# Table of point defects in crystals that contain silicon with change in volume per atom and distance to the site's neighbours

Below are 10 point defects in crystals that contain silicon with their change in volume per atom and distance to the site's neighbours. All values are calculated: MACE-MPA-0, run in MACE.

```
crystal,crystal structure,defect,change in volume (%),mean distance to neighbours (Å)
Y2Si2O7,C2/m,16.7% Ga,2.54,1.8356
SiC2,P3m1,2.78% Ga,2.23,1.8657
Si2N2O,Cmc2_1,"Co-doped, cell of 40 atoms",1.08,1.8820
Si5SnC6,P31m,"Ge-doped, cell of 36 atoms",0.86,2.0064
ZnAl6SiN8,Pm,"O-doped, cell of 32 atoms",0.68,2.0361
MgZnSi2O6,R3,"In-doped, cell of 40 atoms",4.51,2.1302
CoNiSiGe,Pmm2,25% Cu,1.27,2.4652
SiSn,R3m,"P-doped, cell of 30 atoms",-0.61,2.5361
Si4GeSn,P3m1,"Mg-doped, cell of 36 atoms",-0.47,2.5493
NiSi,P2_13,12.5% Bi,11.24,2.7305
```

The change in volume per atom and the distance to the site's neighbours show no clear connection here. The change in volume per atom is largest for NiSi with 12.5% Bi, with 11.24 %, and smallest for P-doped SiSn, with -0.61 %. The 3 crystals that contain tin have a mean change in volume per atom of -0.07 %. The others average 3.36 %.